Scope: 15 crystals of space group Imm2 that contain nitrogen. Quantities: mean nearest-neighbour distance and density. Method: PET-OMat-S, run in UPET. The column for mean atomic mass follows directly from each formula and involves no calculation of the crystal.

| crystal | mean nearest-neighbour distance (Å) | mean atomic mass (u) | density (g/cm³) |
|---|---|---|---|
| NaNO2 | 1.5800 | 17 | 2.059 |
| Y2Sc4AlN7 | 2.2384 | 34 | 4.719 |
| Sc2Al2InN5 | 2.1271 | 33 | 5.127 |
| AlGa2Sb2N | 2.3430 | 71 | 5.257 |
| YSc2AlInN5 | 2.2110 | 39 | 5.435 |
| Sc4AlIn2N7 | 2.2113 | 38 | 5.480 |
| ScAlInN3 | 2.1398 | 38 | 5.720 |
| V4Co4N | 2.0305 | 50 | 7.506 |
| ZrTi2TaVN5 | 2.1418 | 49 | 7.902 |
| TiMo3N2 | 2.0947 | 61 | 8.295 |
| HfTiCrN3 | 2.0947 | 53 | 8.720 |
| ZrHfNb3N5 | 2.2264 | 62 | 9.013 |
| ZrHfRu3N5 | 2.1166 | 64 | 9.877 |
| HfTiWN3 | 2.1496 | 75 | 11.793 |
| HfWMoN3 | 1.9945 | 83 | 12.202 |

AlGa2Sb2N has the largest mean nearest-neighbour distance in the table, 2.3430 Å, and NaNO2 the smallest, 1.5800 Å. The data give no clear link between the density and the mean nearest-neighbour distance.